For each of 9 crystals that contain germanium, the table gives the elastic constant C33 and volume per atom as calculated with SevenNet-l3i5 in SevenNet 0.13.0.

| crystal | structure | C33 (GPa) | volume per atom (Å³) |
|---|---|---|---|
| Ni2Ge3 | P-3m1 | 133.23 | 14.67 |
| Co4NiGe10 | I4/mmm | 139.54 | 14.85 |
| PbGeO3 | R3c | 256.57 | 11.83 |
| TaGe3Sn4 | P3m1 | 84.29 | 29.57 |
| La2MnCoGe2 | P-4m2 | 90.31 | 21.20 |
| Nb3Co3Si2Ge | P-6 | 290.44 | 13.86 |
| Si5Ge6Sn | P3m1 | 121.36 | 23.20 |
| CuAu2Ge3 | P-3m1 | 143.98 | 18.71 |
| GeSn2N4 | I-42d | 206.07 | 13.01 |

- TaGe3Sn4 has the largest volume per atom (29.57 Å³), while PbGeO3 has the smallest volume per atom (11.83 Å³).
- On the whole, the elastic constant C33 falls as the volume per atom rises.
- For CuAu2Ge3 and Ni2Ge3 the order is different: CuAu2Ge3 has the larger volume per atom (18.71 Å³ versus 14.67 Å³), while its elastic constant C33 (143.98 GPa) is higher than that of Ni2Ge3 (133.23 GPa).
- Crystals that contain tin (3 in the table) average 21.93 Å³ in volume per atom, and the rest 15.85 Å³.